**Computed effective electron mass and minimum direct gap for a set of crystals of space group Cm**

This table gives calculated effective electron mass and minimum direct gap for 12 crystals of space group Cm. The method is LDA, and the program is CP2K. Before these calculations, all structures were relaxed with a different method, r2SCAN.

| crystal | electron mass (mₑ) | minimum direct gap (eV) |
|---|---|---|
| LaY5Al2O12 | 0.491 | 4.479 |
| Y2Sc3Al3N8 | 0.439 | 1.129 |
| ScGaO3 | 0.430 | 2.799 |
| Mg3Sc2Al3InO12 | 0.415 | 3.620 |
| GaAlP2 | 0.302 | 1.530 |
| CaMg2ZnCd2O6 | 0.232 | 1.161 |
| CaMg2ZnCd2S6 | 0.192 | 1.814 |
| Mg3Zn3Cd2O8 | 0.185 | 0.540 |
| CaMg2ZnCd2Se6 | 0.126 | 1.230 |
| Cd5Se2S3 | 0.060 | 0.499 |
| Zn5HgTe6 | 0.057 | 0.757 |
| GaAlSb2 | 0.043 | 0.314 |

In general, the minimum direct gap is larger where the effective electron mass is larger, though not in every case. Y2Sc3Al3N8 and CaMg2ZnCd2S6 go against the tendency. With 0.439 mₑ against 0.192 mₑ, the effective electron mass of Y2Sc3Al3N8 is larger, while its minimum direct gap, 1.129 eV, is smaller than that of CaMg2ZnCd2S6, 1.814 eV. Among the 3 crystals that contain scandium, the mean effective electron mass is 0.428 mₑ. The other crystals give a mean of 0.188 mₑ.